On the minimum direct gap and electron affinity of films that contain nitrogen

Calculations with WC in GPAW 26.7.0 yield the minimum direct gap and electron affinity of 9 films that contain nitrogen, which the table collects. The crystal structures had been relaxed beforehand with r2SCAN.

```
crystal         crystal structure    film  minimum direct gap (eV)  electron affinity (eV)
LiSi2N3(110)               Cmc2_1   4.6 Å                    3.511                     1.9
Ga2PN(11-20)                 P3m1   7.0 Å                    1.095                     4.3
Li4HN(001)                 I4_1/a   7.4 Å                    1.231                     1.4
Al3InN4(010)                   Cm   8.0 Å                    1.586                     3.8
Hf2N2O(101)                I4/mmm  11.2 Å                    2.606                     2.9
Al3AsPN(11-20)               P3m1   7.3 Å                    1.278                     4.0
AlBN2(11-20)                 P3m1  10.0 Å                    2.805                     2.3
GaInAsN(11-20)               P3m1   7.5 Å                    0.602                     4.5
Ga2AsN(11-20)                 R3m   5.4 Å                    0.567                     4.5
```

On the whole, a larger minimum direct gap goes with a smaller electron affinity. The tendency does not hold for Hf2N2O(101) and Li4HN(001). Although Hf2N2O(101) has a larger minimum direct gap (2.606 eV, compared with 1.231 eV), its electron affinity is larger: 2.9 eV against 1.4 eV. Averaged over the 3 crystals that contain gallium, the electron affinity is 4.4 eV. Over the remaining crystals it is 2.7 eV.